The effective hole mass and Debye temperature shown below for 6 crystals with the half-Heusler structure were calculated with PBEsol, with every run done in CP2K.

```
crystal  hole mass (mₑ)  elastic Debye temperature (K)
VFeSb               1.1                            365
VCoSi               0.7                            619
TaFeSb              0.9                            365
NbFeBi              1.0                            294
VFeBi               1.1                            198
NbFeSb              1.0                            400
```

Crystals with a higher Debye temperature tend to have a smaller effective hole mass, though not without exceptions. The rule does not hold for every pair. Although VFeSb has the higher Debye temperature (365 K, compared with 294 K for NbFeBi), its effective hole mass of 1.1 mₑ is larger than the 1.0 mₑ of NbFeBi. Replacing one element by the member below it in the same group lowers the effective hole mass at every step: VFeSb 1.1 mₑ, NbFeSb 1.0 mₑ, TaFeSb 0.9 mₑ.